Crystals of 5 elements: density, Debye temperature, mean nearest-neighbour distance and Young's modulus

For this report, 12 crystals of 5 elements were studied. Their density, Debye temperature, mean nearest-neighbour distance and Young's modulus, as calculated with PBEsol in the unnamed code, are shown in the table.

\begin{tabular}{lrrrr}
\hline
crystal & density (g/cm³) & elastic Debye temperature (K) & mean nearest-neighbour distance (Å) & Young's modulus (GPa) \\
\hline
CdAg2PbTeS3 (Cm) & 6.0 & 163.58 & 2.5339 & 34.7 \\
Ga2CuAgTe3Se (P1) & 6.0 & 215.33 & 2.4983 & 59.0 \\
CdCu2SnSe3S (Cm) & 5.6 & 234.23 & 2.3720 & 60.3 \\
Al2Ga2Sb2PN (P2) & 4.8 & 264.43 & 2.2062 & 61.4 \\
Fe2TeSO8F2 (C2) & 4.0 & 394.22 & 1.7406 & 76.6 \\
Y2Cu2SeSO2 (Imma) & 6.1 & 353.27 & 2.3068 & 110.5 \\
Sr6Li2SbAsO12 (R-3) & 5.2 & 448.64 & 2.0901 & 137.7 \\
Al2B4Sb2As3P (Cm) & 4.7 & 486.84 & 2.1650 & 168.4 \\
LaScAlGaO6 (R3) & 5.8 & 592.11 & 1.9815 & 231.4 \\
BaSrTiNbO6 (Pmmm) & 6.0 & 588.55 & 2.1551 & 262.0 \\
Y2Sc4AlGaN8 (Cmmm) & 5.1 & 739.08 & 2.1540 & 321.1 \\
Ti3Al3Co2IrRu3 (Imm2) & 8.8 & 539.63 & 2.5452 & 328.9 \\
\hline
\end{tabular}

- Among these crystals, the Young's modulus is highest for Ti3Al3Co2IrRu3 (328.9 GPa) and lowest for CdAg2PbTeS3 (34.7 GPa).
- There is a general tendency for the Debye temperature and the Young's modulus to rise together, so a higher Debye temperature usually comes with a higher Young's modulus.
- LaScAlGaO6 and Ti3Al3Co2IrRu3 go against this tendency. LaScAlGaO6 has the higher Debye temperature of the two (592.11 K against 539.63 K), but its Young's modulus (231.4 GPa) is lower than that of Ti3Al3Co2IrRu3 (328.9 GPa).
- For the crystals that contain tellurium, 3 in total, the mean Young's modulus is 56.8 GPa. For the rest it is 186.9 GPa.